The following 6 crystals that contain lithium are listed with their elastic constant C44, longitudinal speed of sound and Debye temperature, as calculated with AM05 in the program Quantum ESPRESSO. The column for mean atomic mass is derived from the formula rather than from the calculations.

```json
[
  {"crystal": "CaLiP", "structure": "P-62m", "C44 (GPa)": 50.5, "longitudinal speed of sound (km/s)": 6.91, "elastic Debye temperature (K)": 532.7, "mean atomic mass (u)": 26},
  {"crystal": "Li2AlPd", "structure": "F-43m", "C44 (GPa)": 54.1, "longitudinal speed of sound (km/s)": 5.16, "elastic Debye temperature (K)": 380.8, "mean atomic mass (u)": 37},
  {"crystal": "Li2AlPt", "structure": "F-43m", "C44 (GPa)": 66.1, "longitudinal speed of sound (km/s)": 4.46, "elastic Debye temperature (K)": 331.4, "mean atomic mass (u)": 59},
  {"crystal": "LiYRhSb", "structure": "F-43m", "C44 (GPa)": 69.5, "longitudinal speed of sound (km/s)": 4.91, "elastic Debye temperature (K)": 349.2, "mean atomic mass (u)": 80},
  {"crystal": "LiPt", "structure": "CsCl type", "C44 (GPa)": 76.7, "longitudinal speed of sound (km/s)": 3.80, "elastic Debye temperature (K)": 291.4, "mean atomic mass (u)": 101},
  {"crystal": "LiScRhSb", "structure": "F-43m", "C44 (GPa)": 87.0, "longitudinal speed of sound (km/s)": 5.32, "elastic Debye temperature (K)": 389.6, "mean atomic mass (u)": 69}
]
```

Ranking the crystals by longitudinal speed of sound or by Debye temperature gives the same sequence. The longitudinal speed of sound ranges from 3.80 km/s for LiPt to 6.91 km/s for CaLiP.